**Volume per atom and density of crystals of three elements**

Below are the volume per atom and density of 11 crystals of three elements. They come from SevenNet-l3i5 calculations in SevenNet. The mean atomic mass follows directly from the composition. It is not computed.

| crystal | structure | volume per atom (Å³) | mean atomic mass (u) | density (g/cm³) |
|---|---|---|---|---|
| Ga4P3N | Cm | 18.46 | 48.2 | 4.34 |
| GdNbS4 | C2/c | 22.41 | 63.1 | 4.67 |
| TiNbAl2 | Amm2 | 16.56 | 48.7 | 4.88 |
| Sn2Se3S | R-3m | 27.54 | 84.4 | 5.09 |
| LaBO3 | Pnma | 12.63 | 39.5 | 5.20 |
| In2TeS | Fmmm | 30.66 | 97.3 | 5.27 |
| TiSiGe | C2/c | 15.09 | 49.5 | 5.45 |
| La4B2N5 | C2/m | 15.03 | 58.8 | 6.50 |
| MgInNi2 | I4/mmm | 14.71 | 64.1 | 7.24 |
| Pb4SeS3 | C2/m | 27.83 | 125.5 | 7.49 |
| Cd3PdN | Pm-3m | 17.46 | 91.5 | 8.71 |

In2TeS has the largest volume per atom, 30.66 Å³. LaBO3 has the smallest volume per atom, 12.63 Å³. Crystals with a larger volume per atom tend to have a higher mean atomic mass. An exception is Ga4P3N. Its volume per atom of 18.46 Å³ is larger than the 14.71 Å³ of MgInNi2. Its mean atomic mass of 48.2 u is lower than the 64.1 u of MgInNi2. Sn2Se3S and Pb4SeS3 nearly match in volume per atom: 27.54 Å³ against 27.83 Å³. In mean atomic mass they do not: 84.4 u against 125.5 u.